This table collects distance to the site's neighbours, change in volume per atom and gap between filled and empty levels for 9 point defects in crystals that contain oxygen, each calculated with PBE in the unnamed code.

```json
[
  {"crystal": "NbVZnCdO7", "crystal structure": "P1", "defect": "Al-doped, cell of 44 atoms", "mean distance to neighbours (Å)": 2.072, "change in volume (%)": -3.29, "gap between filled and empty levels (eV)": 0.13},
  {"crystal": "In2O3", "crystal structure": "Pbca", "defect": "Zn-doped, cell of 40 atoms", "mean distance to neighbours (Å)": 2.147, "change in volume (%)": -1.02, "gap between filled and empty levels (eV)": 0.00},
  {"crystal": "ZrHfSi2O8", "crystal structure": "I-4m2", "defect": "Nb-doped, cell of 48 atoms", "mean distance to neighbours (Å)": 2.188, "change in volume (%)": -0.16, "gap between filled and empty levels (eV)": 1.13},
  {"crystal": "MgZnCdO3", "crystal structure": "P3m1", "defect": "Cu-doped, cell of 24 atoms", "mean distance to neighbours (Å)": 2.202, "change in volume (%)": 0.47, "gap between filled and empty levels (eV)": 0.42},
  {"crystal": "Al2O3", "crystal structure": "R-3c", "defect": "H-doped, cell of 40 atoms", "mean distance to neighbours (Å)": 1.993, "change in volume (%)": 1.02, "gap between filled and empty levels (eV)": 0.72},
  {"crystal": "Mg3Zn2O5", "crystal structure": "Immm", "defect": "Ga-doped, cell of 50 atoms", "mean distance to neighbours (Å)": 2.077, "change in volume (%)": 1.10, "gap between filled and empty levels (eV)": 0.00},
  {"crystal": "K2Al2Sb2O7", "crystal structure": "P-3m1", "defect": "Sn-doped, cell of 26 atoms", "mean distance to neighbours (Å)": 1.981, "change in volume (%)": 1.11, "gap between filled and empty levels (eV)": 0.48},
  {"crystal": "ZnSb2O4", "crystal structure": "P4_2/mbc", "defect": "Cu-doped, cell of 28 atoms", "mean distance to neighbours (Å)": 2.158, "change in volume (%)": 1.58, "gap between filled and empty levels (eV)": 0.79},
  {"crystal": "SrSnO3", "crystal structure": "Imma", "defect": "Cl-doped, cell of 40 atoms", "mean distance to neighbours (Å)": 2.507, "change in volume (%)": 4.69, "gap between filled and empty levels (eV)": 0.00}
]
```

The gap between filled and empty levels and the distance to the site's neighbours of these crystals vary independently, as far as the table shows.